**Comparison of crystals that contain nitrogen by calculated density, minimum direct gap, formation energy and effective hole mass**

The density, minimum direct gap, formation energy and effective hole mass of 14 crystals that contain nitrogen are listed in the table below. All values were calculated with r2SCAN in the unnamed code.

| crystal | structure | density (g/cm³) | minimum direct gap (eV) | formation energy (eV/atom) | hole mass (mₑ) |
|---|---|---|---|---|---|
| Sc4InN5 | Immm | 5.20 | 1.21 | -1.7188 | 0.5 |
| HfAlCN | P3m1 | 8.60 | 0.38 | -0.4909 | 0.3 |
| BePbN2 | I-42d | 8.54 | 0.49 | 0.0307 | 0.2 |
| AlGa3InN5 | R3m | 5.83 | 1.17 | -0.6621 | 0.6 |
| Y7AlN8 | Cm | 4.83 | 1.87 | -1.7369 | 0.5 |
| InBN2 | R3m | 6.05 | 1.17 | 0.0634 | 0.4 |
| YScInN3 | I4mm | 6.20 | 1.08 | -1.3068 | 0.4 |
| CaAlNO | Pmc2_1 | 3.03 | 2.80 | -2.2203 | 1.2 |
| Y6AlGaN8 | C2/m | 5.85 | 1.22 | -1.5535 | 0.5 |
| YSc4GaN6 | Cmmm | 4.99 | 0.77 | -1.7207 | 0.4 |
| Zn2GaPN4 | I-4 | 5.63 | 3.39 | -0.5941 | 1.0 |
| Y3Sc2AlN6 | C2/m | 5.13 | 0.70 | -1.7856 | 0.4 |
| Y2Sc3AlN6 | C2/m | 4.88 | 1.46 | -1.8493 | 0.4 |
| YGaN2 | R-3m | 6.48 | 2.37 | -0.9513 | 0.7 |

Values of the density range from 3.03 g/cm³ for CaAlNO to 8.60 g/cm³ for HfAlCN. In most cases, the formation energy is higher where the density is higher. An exception to this tendency is provided by YScInN3 and Zn2GaPN4: YScInN3 has the higher density of the two (6.20 g/cm³ against 5.63 g/cm³), yet its formation energy (-1.3068 eV/atom) is lower than that of Zn2GaPN4 (-0.5941 eV/atom).